## Volume per atom and band gap of crystals of space group I-4

We look at 6 crystals of space group I-4. The table gives their volume per atom and band gap. The values were calculated in Quantum ESPRESSO 7.5 with PBE.

```json
[
  {"crystal": "ScTi2TaO8", "volume per atom (Å³)": 10.55, "band gap (eV)": 2.89},
  {"crystal": "SrCaZrTiO6", "volume per atom (Å³)": 12.77, "band gap (eV)": 2.81},
  {"crystal": "VBi2AsO8", "volume per atom (Å³)": 13.15, "band gap (eV)": 2.45},
  {"crystal": "VBi2SbO8", "volume per atom (Å³)": 13.66, "band gap (eV)": 2.39},
  {"crystal": "VBi2PO8", "volume per atom (Å³)": 12.63, "band gap (eV)": 2.35},
  {"crystal": "Hg2GeSe4", "volume per atom (Å³)": 28.25, "band gap (eV)": 0.39}
]
```

Sort the crystals by volume per atom. The band gap then mostly falls. So a larger volume per atom tends to mean a smaller band gap. Compare VBi2AsO8 and VBi2PO8. The volume per atom is larger for VBi2AsO8, 13.15 Å³ against 12.63 Å³. Still, the band gap of VBi2AsO8 is larger, 2.45 eV against 2.35 eV. Going down the group in VBi2PO8 12.63 Å³, VBi2AsO8 13.15 Å³, VBi2SbO8 13.66 Å³, the volume per atom rises step by step. The volume per atom ranges from 10.55 Å³ for ScTi2TaO8 to 28.25 Å³ for Hg2GeSe4. A calculation like this does not show that a crystal can be made. Some of these crystals exist only on paper.